Results for degree of spin polarisation near the Fermi level, net spin moment per atom and density of states near the Fermi level of crystals of space group P4/mmm

For 7 crystals of space group P4/mmm, the degree of spin polarisation near the Fermi level, net spin moment per atom and density of states near the Fermi level were calculated with revTPSS in VASP 6.6.1, and the results are collected in the following table. Prior to these calculations, the structures had been relaxed with PBEsol. It should be borne in mind that the mean atomic mass is determined by the chemical formula alone and was not calculated.

<table>
<tr><th>crystal</th><th>degree of spin polarisation (%)</th><th>mean atomic mass (u)</th><th>net moment per atom (μB)</th><th>DOS within 0.2 eV of the Fermi level (states/eV per atom)</th></tr>
<tr><td>Y2NiSnO6</td><td>9.61</td><td>45.1</td><td>0.2</td><td>0.12</td></tr>
<tr><td>TiNbSn2O6</td><td>10.02</td><td>47.4</td><td>0.0</td><td>0.26</td></tr>
<tr><td>VPb2BiO6</td><td>30.05</td><td>77.0</td><td>0.1</td><td>0.07</td></tr>
<tr><td>AlCoNi6</td><td>59.36</td><td>54.8</td><td>0.6</td><td>0.98</td></tr>
<tr><td>Mn5Co4Ni</td><td>70.04</td><td>56.9</td><td>2.1</td><td>0.73</td></tr>
<tr><td>Mn5Co4Pd</td><td>77.30</td><td>61.7</td><td>2.1</td><td>0.66</td></tr>
<tr><td>Mn5Co4Pt</td><td>82.89</td><td>70.6</td><td>2.1</td><td>0.66</td></tr>
</table>

The degree of spin polarisation near the Fermi level ranges from 9.61 % for Y2NiSnO6 to 82.89 % for Mn5Co4Pt. A tendency is seen for the net spin moment per atom to increase with the degree of spin polarisation near the Fermi level: crystals with a higher degree of spin polarisation near the Fermi level mostly show a larger net spin moment per atom. An exception is provided by TiNbSn2O6 and Y2NiSnO6. The degree of spin polarisation near the Fermi level is higher for TiNbSn2O6, at 10.02 % compared with 9.61 %, yet the net spin moment per atom of TiNbSn2O6 is smaller, at 0.0 μB compared with 0.2 μB. The mean degree of spin polarisation near the Fermi level is 16.56 % among the 3 crystals that contain oxygen and 72.40 % among the remaining ones. In the series Mn5Co4Ni 70.04 %, Mn5Co4Pd 77.30 %, Mn5Co4Pt 82.89 %, in which a single element is replaced by the next one down its group, the degree of spin polarisation near the Fermi level rises at each step.